We have now completed LDA calculations in GPAW 26.7.0 for 8 crystals of space group P-6m2 that contain hydrogen, and the table below gives the resulting lattice parameter c, formation energy and mean nearest-neighbour distance for each of them.

| crystal | c (Å) | formation energy (eV/atom) | mean nearest-neighbour distance (Å) |
|---|---|---|---|
| CaScGeH | 4.1816 | -0.64 | 2.335 |
| CaYGeH | 4.3769 | -0.57 | 2.448 |
| BaScGeH | 4.5170 | -0.65 | 2.472 |
| Zn2PH | 4.5917 | 0.12 | 2.259 |
| CaGeH4 | 4.7245 | -0.09 | 2.161 |
| CaSnH4 | 4.9396 | -0.16 | 2.269 |
| CaPbH4 | 5.1168 | -0.15 | 2.273 |
| BaCaH4 | 5.5784 | -0.57 | 2.430 |

The table suggests that a higher formation energy goes, more often than not, with a smaller mean nearest-neighbour distance. Against this trend, CaYGeH combines a higher formation energy than CaScGeH (-0.57 eV/atom versus -0.64 eV/atom) with a mean nearest-neighbour distance that is larger (2.448 Å versus 2.335 Å).